For each of 18 point defects in crystals that contain germanium, the table lists the maximum shift of a host atom and maximum gap near the Fermi level. These are computed values, obtained with PBE as implemented in the unnamed code.

\begin{tabular}{lrrrr}
\hline
crystal & crystal structure & defect & max. shift of a host atom (Å) & max. gap near the Fermi level (eV) \\
\hline
Si5GeN8 & Pm & Ge-on-Si antisite (site 2 of 5), cell of 42 atoms & 0.098 & 3.878 \\
Si3GeO8 & P2/m & Si-on-Ge antisite, cell of 48 atoms & 0.087 & 3.632 \\
Mg2SiGeO6 & R3 & Ge vacancy, cell of 39 atoms & 0.364 & 3.566 \\
Si3Ge3N8 & Cc & Si-on-Ge antisite (site 2 of 3), cell of 28 atoms & 0.100 & 3.155 \\
MgZnSiGeO6 & R3 & Ge vacancy, cell of 39 atoms & 0.363 & 2.828 \\
GeC7 & P-43m & Li interstitial, cell of 65 atoms & 0.117 & 2.325 \\
Si2GeN4 & I-42d & Si vacancy, cell of 27 atoms & 0.159 & 2.300 \\
CaGe2O5 & P-1 & O vacancy (site 2 of 5), cell of 31 atoms & 0.264 & 2.017 \\
MgGeO3 & C2/m & Ge-on-Mg antisite, cell of 30 atoms & 0.223 & 1.596 \\
Ge4Se7S & C2 & Ge vacancy (next to 4 Se), cell of 35 atoms & 1.042 & 1.401 \\
SiGe4SnN8 & P1 & Si-on-Ge antisite (site 3 of 4), cell of 28 atoms & 0.114 & 1.392 \\
In2Ge2O7 & Fd-3m & O interstitial, cell of 45 atoms & 0.944 & 1.299 \\
MgTi2GeO6 & R3 & Ge vacancy, cell of 39 atoms & 0.375 & 1.279 \\
GeSnS4 & – & Sn vacancy, sheet, cell of 23 atoms & 1.005 & 1.230 \\
Zn2SiGeAs4 & I-4 & Zn vacancy (site 1 of 2), cell of 39 atoms & 0.262 & 0.508 \\
Ge4Te3S & Cm & F interstitial, cell of 33 atoms & 0.503 & 0.450 \\
Hg4GeSnSe8 & C2 & Hg vacancy (site 3 of 3), cell of 27 atoms & 1.220 & 0.409 \\
Si10GeC & Cm & Si interstitial, cell of 49 atoms & 1.081 & 0.292 \\
\hline
\end{tabular}

On the whole, a larger maximum shift of a host atom goes together with a smaller maximum gap near the Fermi level in this table. One exception is the Ge vacancy in Mg2SiGeO6. Its maximum shift of a host atom is larger than that of the Si-on-Ge antisite in SiGe4SnN8 (0.364 Å against 0.114 Å), and still its maximum gap near the Fermi level, at 3.566 eV, is larger than that of the Si-on-Ge antisite in SiGe4SnN8, at 1.392 eV. Another such case is the Ge vacancy in Ge4Se7S compared with the Zn vacancy in Zn2SiGeAs4. The maximum shift of a host atom of the Ge vacancy in Ge4Se7S, 1.042 Å, is larger than the 0.262 Å found for the Zn vacancy in Zn2SiGeAs4, yet the maximum gap near the Fermi level of the Ge vacancy in Ge4Se7S (1.401 eV) is larger than that of the Zn vacancy in Zn2SiGeAs4 (0.508 eV).